The following table summarizes the ionisation energy and electron affinity calculated for 11 single layers, where every calculation used SCAN in VASP 6.6.1. All calculations were carried out on structures that had been relaxed beforehand using PBE+D3(BJ).

| crystal | ionisation energy (eV) | electron affinity (eV) |
|---|---|---|
| CdCl2 | 8.4 | 3.84 |
| ZrS2 | 6.7 | 5.31 |
| InSe | 6.3 | 4.32 |
| MoS2 | 6.2 | 4.28 |
| WS3 | 6.0 | 4.76 |
| BiSbTeSe2 | 5.8 | 4.73 |
| MoSeS | 5.8 | 4.05 |
| MoSe2 | 5.5 | 3.85 |
| TiIN | 5.5 | 5.40 |
| As2Se3 | 5.4 | 4.42 |
| Sb4Te3Se3 | 5.2 | 4.52 |

Within this table, the electron affinity and the ionisation energy show no clear relation to each other. The ionisation energy is highest for CdCl2 (8.4 eV) and lowest for Sb4Te3Se3 (5.2 eV).